# Calculated maximum atomic spin moment, lattice parameter a and density for crystals with the spinel structure

For 10 crystals with the spinel structure, we calculated the maximum atomic spin moment, lattice parameter a and density with PBE, using GPAW, and collect the results here. Mean atomic mass is set by the formula alone and is not a calculated quantity.

\begin{tabular}{lrrrr}
\hline
crystal & mean atomic mass (u) & max. spin moment of an atom (μB) & a (Å) & density (g/cm³) \\
\hline
GeFe2O4 & 35.47 & 3.519 & 8.48 & 5.42 \\
TiFe2O4 & 31.94 & 3.502 & 8.52 & 4.79 \\
HfFe2O4 & 50.60 & 3.518 & 8.77 & 6.97 \\
LiMn2S4 & 35.01 & 2.478 & 9.87 & 3.38 \\
Cr2HgS4 & 61.83 & 2.738 & 10.34 & 5.21 \\
ZnCr2Se4 & 69.32 & 2.783 & 10.59 & 5.43 \\
Mn2ZnSe4 & 70.16 & 3.685 & 10.68 & 5.36 \\
MgCr2Se4 & 63.45 & 2.815 & 10.75 & 4.75 \\
LiMn2Te4 & 89.60 & 3.445 & 11.43 & 5.58 \\
Mn2ZnTe4 & 97.95 & 3.682 & 11.49 & 6.00 \\
\hline
\end{tabular}

Broadly, a larger lattice parameter a goes with a higher mean atomic mass in this set. Compare TiFe2O4 and GeFe2O4: TiFe2O4 has the larger lattice parameter a, 8.52 Å against 8.48 Å, yet its mean atomic mass of 31.94 u is lower than the 35.47 u found for GeFe2O4.

Of all entries, Mn2ZnTe4 has the largest lattice parameter a, at 11.49 Å, and GeFe2O4 the smallest, at 8.48 Å. Mean lattice parameter a: 8.59 Å for the 3 crystals that contain oxygen, 10.74 Å for the others.